**Table of density, volume per atom and band gap for a set of crystals of space group Pmm2 that contain silver**

Calculations with PBE+D3 in CP2K 2026.2 have now been completed for 6 crystals of space group Pmm2 that contain silver, and the table presents the resulting density, volume per atom and band gap.

```
crystal     density (g/cm³)  volume per atom (Å³)  band gap (eV)
InAg2                   9.4                19.386           0.00
LiAgSnSbAs              5.6                25.297           0.00
In2Ag4SnSb              8.5                21.971           0.00
KCuAgI3                 4.8                34.265           1.32
KNaAgI3                 3.9                39.580           2.24
KLiAgI3                 4.1                35.916           2.43
```

In this table, density and volume per atom place the crystals in precisely opposite orders. A distinction can be drawn between the 3 crystals that contain potassium, with a mean volume per atom of 36.587 Å³, and the rest, with 22.218 Å³. The values of volume per atom are bounded by those of KNaAgI3 and InAg2, at 39.580 Å³ and 19.386 Å³ respectively.